## A table of electron affinity, minimum direct gap and ionisation energy for films with (001) faces that contain oxygen

For 15 films with (001) faces that contain oxygen the table gives electron affinity, minimum direct gap and ionisation energy, each value calculated at the PBEsol level with VASP 6.6.1. All crystal structures had been relaxed with PBE before these calculations were run.

```
crystal,crystal structure,film,electron affinity (eV),minimum direct gap (eV),ionisation energy (eV)
AlPO4(001),P2_1,9.0 Å,4.2,3.749,7.861
HfGeO4(001),I4_1/a,10.6 Å,4.2,3.595,7.598
CaMoO4(001),I4_1/a,11.6 Å,4.2,3.272,7.514
SiGeO4(001),P2_1/c,7.0 Å,4.4,2.877,7.252
YNbO4(001),P2/c,10.6 Å,3.7,3.541,7.236
ScAl2InO6(001),P2_1/c,10.3 Å,5.3,1.702,6.966
HfTiO4(001),P2/c,10.2 Å,4.1,2.773,6.817
ScTaO4(001),P2/c,10.3 Å,3.5,3.273,6.758
MgGeO3(001),C2/c,10.3 Å,4.7,2.045,6.673
HfSnO4(001),P2_1/c,8.1 Å,4.4,2.147,6.582
TaNO(001),P2_1/c,5.2 Å,4.7,1.839,6.476
TiO2(001),I4_1/amd,4.9 Å,4.5,2.097,6.220
Ti3Se2O4(001),–,"7 Å, Se at the surface",5.6,0.607,6.202
Mg2ZnO3(001),Immm,9.1 Å,3.1,1.303,4.437
ZrTiO4(001),P2_1,10.3 Å,1.7,2.646,4.351
```

If you run down the column, AlPO4(001) has the largest minimum direct gap at 3.749 eV, and Ti3Se2O4(001) has the smallest at 0.607 eV. Looking across the table, a larger minimum direct gap tends to come with a higher ionisation energy. Compare ZrTiO4(001) with ScAl2InO6(001). The minimum direct gap is larger for ZrTiO4(001) (2.646 eV against 1.702 eV), but the ionisation energy of ZrTiO4(001) is lower (4.351 eV against 6.966 eV).